**Computed band gap, mean nearest-neighbour distance and shear modulus for a set of crystals that contain arsenic**

We report the band gap, mean nearest-neighbour distance and shear modulus of 8 crystals that contain arsenic, calculated at the PBEsol+D3(BJ) level with SIESTA. The column for mean atomic mass is taken from the formula and is not a result of the calculations.

| crystal | band gap (eV) | mean nearest-neighbour distance (Å) | shear modulus (GPa) | mean atomic mass (u) |
|---|---|---|---|---|
| AlHgAsSe (R3m) | 0.49 | 2.461 | 23.96 | 95 |
| InAs (Pa-3) | 0.00 | 2.626 | 26.31 | 95 |
| InAs (zinc blende) | 0.00 | 2.627 | 26.31 | 95 |
| InAs (wurtzite) | 0.00 | 2.626 | 25.46 | 95 |
| In3AsPN (Imm2) | 0.00 | 2.393 | 29.76 | 77 |
| GaInAsP (Pmm2) | 0.43 | 2.444 | 37.05 | 73 |
| ZnAlAsSe (R3m) | 1.68 | 2.422 | 32.20 | 62 |
| Ga3AsPN (Imm2) | 0.00 | 2.204 | 51.90 | 55 |

The shear modulus is highest for Ga3AsPN, at 51.90 GPa, and lowest for AlHgAsSe, at 23.96 GPa. On the whole, the data show an inverse tendency, with a lower mean atomic mass mostly found alongside a higher shear modulus. Comparing GaInAsP with ZnAlAsSe illustrates a departure from the trend. With a shear modulus of 37.05 GPa against 32.20 GPa, GaInAsP might be expected to follow the pattern, yet its mean atomic mass of 73 u is higher than the 62 u found for ZnAlAsSe. Averaged over the 3 crystals that contain phosphorus, the shear modulus is 39.57 GPa. For the other crystals the mean is 26.85 GPa.

It should be borne in mind that such calculations cannot show whether every crystal considered here can be made, and some are purely hypothetical.